# Calculated surface energy, mean nearest-neighbour distance and work function for films that contain nitrogen

The table lists the surface energy, mean nearest-neighbour distance and work function of 17 films that contain nitrogen, calculated with PBEsol in the unnamed plane-wave code.

```
crystal         crystal structure    film  surface energy (J/m²)  mean nearest-neighbour distance (Å)  work function (eV)
TiNb2N3(010)                 Cmcm  22.9 Å                    2.4                                 2.14                3.72
Nb5CN4(110)                  I4/m  19.7 Å                    1.8                                 2.12                3.27
BeInN(001)                   Cmce  10.1 Å                    1.6                                 1.84                4.43
Sc3In2N5(100)                C2/m  13.8 Å                    2.5                                 2.17                5.12
WN(11-20)                 WC type   5.7 Å                    2.0                                 2.09                4.48
Zr2HfN3(010)                 C2/m   9.6 Å                    2.9                                 2.18                3.07
MgGeN2(10-10)                R-3m   5.1 Å                    1.8                                 1.85                3.61
HfVN2(11-20)                P-6m2   8.9 Å                    1.7                                 2.00                2.90
TaNbN(11-20)                 P3m1   6.2 Å                    3.0                                 2.07                3.68
Sc4AlInN6(010)               C2/m   4.7 Å                    3.1                                 2.12                3.27
TaMoN(101)                 P4/nmm  11.4 Å                    3.5                                 2.13                4.65
Ta4N5(001)                   I4/m   4.3 Å                    1.6                                 2.10                3.10
Zr3Hf2N5(100)                C2/m  18.5 Å                    2.9                                 2.19                4.02
TaNb2N3(11-20)              P-6m2   7.3 Å                    3.3                                 2.13                4.24
Hf2AlN(11-20)            P6_3/mmc   7.9 Å                    2.3                                 2.31                3.38
Zr4CN3(010)                  C2/m   4.8 Å                    2.9                                 2.11                3.49
Ce2AsN(11-20)                R-3m   5.6 Å                    1.3                                 2.51                3.03
```

The mean nearest-neighbour distance does not follow the surface energy in any clear way here. The largest mean nearest-neighbour distance belongs to Ce2AsN(11-20), the smallest to BeInN(001).